### Crystals of space group P4/mmm that contain nitrogen compared by elastic constant C11 and volume per atom

The elastic constant C11 and volume per atom listed here for 11 crystals of space group P4/mmm that contain nitrogen are calculated values (PBEsol, VASP 6.6.1).

| crystal | C11 (GPa) | volume per atom (Å³) |
|---|---|---|
| YScN2 | 372.76 | 12.844 |
| Al5InN6 | 529.69 | 9.169 |
| HfNbN2 | 520.58 | 10.908 |
| CsCd4AsN2 | 96.22 | 21.977 |
| SrCa2AsN | 140.93 | 22.577 |
| HfTiN2 | 526.79 | 10.446 |
| Lu3InN4 | 378.10 | 12.892 |
| Sc3GaN4 | 424.47 | 10.835 |
| ScAl2InN4 | 447.17 | 10.343 |
| Al3InN4 | 494.50 | 9.578 |
| RbN3 | 33.71 | 19.183 |

In this table, a higher elastic constant C11 usually comes with a smaller volume per atom. Not every pair fits. Although the elastic constant C11 of HfNbN2 is higher than that of ScAl2InN4 (520.58 GPa, 447.17 GPa), its volume per atom, 10.908 Å³, is larger than the 10.343 Å³ of ScAl2InN4. No crystal in the table exceeds SrCa2AsN in volume per atom (22.577 Å³), and none falls below Al5InN6 (9.169 Å³). These results say nothing about whether every crystal listed can be made. Some have only been proposed on paper.